I computed volume per atom and minimum direct gap for 6 crystals of space group I4/mmm with PBE, using Quantum ESPRESSO. The results are in the table. PBE tends to overestimate volumes slightly. As a result, its densities run slightly low.

<table>
<tr><th>crystal</th><th>volume per atom (Å³)</th><th>minimum direct gap (eV)</th></tr>
<tr><td>Nb2O5</td><td>19.1</td><td>1.06</td></tr>
<tr><td>Al2Os</td><td>14.1</td><td>1.22</td></tr>
<tr><td>Cs2HgO2</td><td>29.9</td><td>2.24</td></tr>
<tr><td>Na4LiBr5</td><td>26.4</td><td>4.05</td></tr>
<tr><td>Na5Br4Cl</td><td>26.7</td><td>4.16</td></tr>
<tr><td>K5Br4Cl</td><td>36.3</td><td>4.40</td></tr>
</table>

The volume per atom is largest for K5Br4Cl, with 36.3 Å³, and smallest for Al2Os, with 14.1 Å³. A larger minimum direct gap tends to go with a larger volume per atom, though not in every case. Al2Os and Nb2O5 go against this. Al2Os has the larger minimum direct gap (1.22 eV against 1.06 eV), yet its volume per atom is smaller: 14.1 Å³ against 19.1 Å³. The 3 crystals that contain bromine have a mean volume per atom of 29.8 Å³. The others average 21.0 Å³.